Calculated density, mean nearest-neighbour distance, basal-plane product of resistivity and mean free path and density of states near the Fermi level for 11 crystals of space group P6_3/mmc. Method r2SCAN, program unnamed.

```
crystal  density (g/cm³)  mean nearest-neighbour distance (Å)  basal-plane product of resistivity and mean free path (×10⁻¹⁶ Ω m²)  DOS within 0.2 eV of the Fermi level (states/eV per atom)
Pt                  21.1                                 2.76                                                                3.701                                                      1.645
Ti2Al                4.1                                 2.67                                                               15.780                                                      1.029
SrIrAs               8.5                                 2.72                                                                8.479                                                      0.763
SrPdAs               6.3                                 2.76                                                               11.687                                                      0.646
SrPtAs               8.3                                 2.75                                                               10.704                                                      0.578
Zr2S                 5.8                                 2.65                                                               29.342                                                      0.386
Ga2Re               11.3                                 2.49                                                               17.020                                                      0.331
Al2Re                8.1                                 2.54                                                               15.441                                                      0.319
OsB2                13.0                                 1.98                                                               20.238                                                      0.313
ReB2                12.7                                 1.96                                                               17.733                                                      0.196
SrZnSi               4.2                                 2.76                                                               57.006                                                      0.178
```

Range of basal-plane product of resistivity and mean free path: from 3.701 ×10⁻¹⁶ Ω m² for Pt to 57.006 ×10⁻¹⁶ Ω m² for SrZnSi. Crystals with a higher density of states near the Fermi level mostly have a smaller basal-plane product of resistivity and mean free path. Ti2Al and SrPtAs go against the trend. Density of states near the Fermi level: 1.029 states/eV per atom and 0.578 states/eV per atom. Basal-plane product of resistivity and mean free path: 15.780 ×10⁻¹⁶ Ω m² and 10.704 ×10⁻¹⁶ Ω m², so the basal-plane product of resistivity and mean free path of Ti2Al is larger. Another exception: the density of states near the Fermi level of Zr2S is higher than that of Al2Re (0.386 states/eV per atom vs. 0.319 states/eV per atom), yet the basal-plane product of resistivity and mean free path of Zr2S is larger (29.342 ×10⁻¹⁶ Ω m² vs. 15.441 ×10⁻¹⁶ Ω m²).